For 12 crystals that contain titanium I calculated the mean nearest-neighbour distance and density of states near the Fermi level with LDA in VASP 6.6.1. The results are in the table that follows.

| crystal | structure | mean nearest-neighbour distance (Å) | DOS within 0.2 eV of the Fermi level (states/eV per atom) |
|---|---|---|---|
| Ti3N2 | R-3m | 2.05 | 0.54 |
| Ti2Nb2CN3 | I4/mmm | 2.13 | 0.41 |
| Ti2SiN | P6_3/mmc | 2.20 | 0.36 |
| TiTaN2 | P-6m2 | 2.13 | 0.43 |
| TiMoC | I4_1md | 2.02 | 0.69 |
| HfTi3Si4 | Pmmm | 2.60 | 0.53 |
| HfTi3Ge2 | I4mm | 2.64 | 0.86 |
| TiWN | P3m1 | 2.06 | 0.39 |
| TiC | WC type | 2.18 | 0.17 |
| TiWC2 | R-3m | 2.14 | 0.31 |
| Ti2CS | P6_3/mmc | 2.21 | 0.24 |
| ZrTiTe4 | P-3m1 | 2.80 | 0.42 |

Comparing density of states near the Fermi level with mean nearest-neighbour distance across these crystals gives no recognisable trend. I find the largest mean nearest-neighbour distance for ZrTiTe4, 2.80 Å, and the smallest mean nearest-neighbour distance for TiMoC, 2.02 Å.